# Calculated Fermi velocities of crystals of the WC type

For 11 crystals of the WC type we have calculated the Fermi velocities with LDA, using Elk, and the results are collected in the following table. A word on the structures: they were relaxed with PBEsol before the calculations reported here. The mean atomic mass in the table is not a result of the calculations. It follows directly from the formula.

| crystal | mean atomic mass (u) | mean Fermi velocity (×10⁵ m/s) |
|---|---|---|
| NbP | 61.9 | 3.12 |
| CoAg | 83.4 | 1.46 |
| CuRu | 82.3 | 3.73 |
| RuMo | 98.5 | 5.13 |
| AgPt | 151.5 | 8.69 |
| RhRu | 102.0 | 4.76 |
| WN | 98.9 | 7.21 |
| IrRu | 146.6 | 5.32 |
| ZrHf | 134.9 | 2.96 |
| SnS | 75.4 | 7.06 |
| MoC | 54.0 | 5.78 |

For the crystals at hand, the Fermi velocity does not follow the mean atomic mass in any recognisable way.